# Work function and density of states near the Fermi level across a set of films with (101) faces

Each row of the table belongs to one of 6 films with (101) faces and gives work function and density of states near the Fermi level, calculated with SOGGA in VASP. All structures come from an earlier relaxation with r2SCAN, a different method.

```
crystal        crystal structure    film  work function (eV)  DOS within 0.2 eV of the Fermi level (states/eV per atom)
Sc2Sb(101)                P4/nmm  14.7 Å                2.68                                                      1.280
Ta2Mo5(101)               I4/mmm   9.4 Å                3.74                                                      1.037
Ta3WMo2(101)              P4/mmm  12.1 Å                3.87                                                      0.904
Ti2MoGe2(101)             P4/mbm  12.3 Å                3.98                                                      0.653
TiAu4(101)                  I4/m  10.1 Å                5.06                                                      0.613
Al3CuRu2(101)             P4/mmm  11.4 Å                3.93                                                      0.456
```

On the whole, the crystals with a larger work function are those with a lower density of states near the Fermi level, with some exceptions. Compare Ti2MoGe2(101) with Al3CuRu2(101): Ti2MoGe2(101) has the larger work function, 3.98 eV against 3.93 eV, and still its density of states near the Fermi level (0.653 states/eV per atom) is higher than that of Al3CuRu2(101) (0.456 states/eV per atom). Sc2Sb(101) shows the highest density of states near the Fermi level here (1.280 states/eV per atom), Al3CuRu2(101) the lowest (0.456 states/eV per atom). Ta3WMo2(101) and Al3CuRu2(101) have nearly the same work function, 3.87 eV and 3.93 eV, yet clearly different values of density of states near the Fermi level: 0.904 states/eV per atom and 0.456 states/eV per atom.